# Crystals of space group C222 compared by density and lattice parameter a

This section collects density and lattice parameter a for 11 crystals of space group C222. The values are results of vdW-DF-cx calculations carried out with SIESTA. The mean atomic mass listed in the table is not a calculated result. It follows directly from the chemical formula.

| crystal | density (g/cm³) | mean atomic mass (u) | a (Å) |
|---|---|---|---|
| Si2GeO6 | 2.8 | 24.98 | 5.17 |
| HfSi2O6 | 3.6 | 36.74 | 5.22 |
| Si2SnO6 | 3.1 | 30.10 | 5.29 |
| TiGe2O6 | 3.0 | 32.12 | 5.34 |
| Ti2GeO6 | 2.6 | 29.37 | 5.63 |
| Zn5TeSeS3 | 4.7 | 62.97 | 5.64 |
| CoNiSn8 | 7.8 | 106.73 | 6.31 |
| CoCuSn8 | 7.6 | 107.22 | 6.39 |
| NiAuSn8 | 8.2 | 120.53 | 6.48 |
| NiAgSn8 | 7.6 | 111.62 | 6.50 |
| CuAuSn8 | 8.0 | 121.02 | 6.52 |

The largest lattice parameter a in the table belongs to CuAuSn8, at 6.52 Å, and the smallest to Si2GeO6, at 5.17 Å. There is a general tendency for the lattice parameter a to be larger in crystals whose mean atomic mass is higher. An exception is found in HfSi2O6 and Ti2GeO6. The mean atomic mass is 36.74 u for HfSi2O6 and 29.37 u for Ti2GeO6, so HfSi2O6 has the higher mean atomic mass, while its lattice parameter a, 5.22 Å, is smaller than that of Ti2GeO6, 5.63 Å.